## Table of refractive index, bulk modulus and Debye temperature for a set of crystals of three elements

The following table gives calculated values for 15 crystals of three elements. The refractive index, bulk modulus and Debye temperature were computed with r2SCAN, and all runs were performed with the unnamed plane-wave code.

\begin{tabular}{lrrrr}
\hline
crystal & structure & long-wavelength refractive index & bulk modulus (GPa) & elastic Debye temperature (K) \\
\hline
ZnSiP2 & I-42d & 3.080 & 93.67 & 519 \\
Sc2InN3 & P-3m1 & 2.894 & 204.52 & 689 \\
ScInN2 & R-3m & 2.851 & 199.62 & 612 \\
Al4As3P & Amm2 & 2.824 & 79.38 & 436 \\
TaAgO3 & R-3c & 2.438 & 194.44 & 427 \\
TiGeO4 & Cmmm & 2.320 & 240.91 & 785 \\
Hf3TiO8 & Immm & 2.225 & 227.06 & 529 \\
TiSnO4 & I-4m2 & 2.198 & 186.87 & 460 \\
NaNbO3 & R3c & 2.185 & 118.83 & 494 \\
NaLiTe & P4/nmm & 2.152 & 24.84 & 241 \\
ZnSnO3 & R3c & 2.080 & 194.81 & 521 \\
CdCO3 & R-3c & 1.769 & 106.57 & 399 \\
KClO3 & R3m & 1.539 & 19.23 & 283 \\
ThNa2F6 & P-62m & 1.514 & 59.81 & 302 \\
Cs3RbF4 & Pm-3m & 1.490 & 26.56 & 178 \\
\hline
\end{tabular}

In general, the higher the refractive index, the higher the Debye temperature, with some exceptions. One departure from the trend concerns ZnSiP2 and TiGeO4. With a refractive index of 3.080, ZnSiP2 lies above TiGeO4 at 2.320, but its Debye temperature, 519 K, is lower than that of TiGeO4, 785 K.

At the upper end of the range, ZnSiP2 reaches a refractive index of 3.080. At the lower end stands Cs3RbF4, with 1.490. An almost identical refractive index, 2.185 for NaNbO3 and 2.152 for NaLiTe, does not lead to a similar Debye temperature. The values are 494 K and 241 K.